**Calculated shear modulus, elastic constant C13 and elastic constant C12 of crystals that contain lead**

Here we look at 9 crystals that contain lead. For each of them the table gives the shear modulus, elastic constant C13 and elastic constant C12, calculated with PET-OMat-S in UPET.

```
crystal,structure,shear modulus (GPa),C13 (GPa),C12 (GPa)
LaTiPb4,P6/mmm,8,20.03,66.2
Cs2MgPbBr6,P4/mmm,9,9.46,8.1
Cs2SnPbCl6,P4/mmm,9,8.88,8.7
Pb4Te3Se,P4/mmm,18,7.89,38.6
Mn2NiAuPb2,R3m,19,59.75,65.0
SiGe2Pb,P-4m2,24,35.82,29.4
Ni3Pt3Pb2,P-4m2,46,125.92,135.6
Si3Pb3N8,R3,47,100.13,80.0
GePbC2,P6_3mc,83,48.32,72.4
```

If we compare the elastic constant C13 with the elastic constant C12, we see a general tendency for a higher elastic constant C13 to come with a higher elastic constant C12. An exception is Cs2MgPbBr6. Its elastic constant C13 (9.46 GPa) is higher than that of Pb4Te3Se (7.89 GPa), while its elastic constant C12 (8.1 GPa) is lower than that of Pb4Te3Se (38.6 GPa). The elastic constant C12 ranges from 8.1 GPa for Cs2MgPbBr6 to 135.6 GPa for Ni3Pt3Pb2.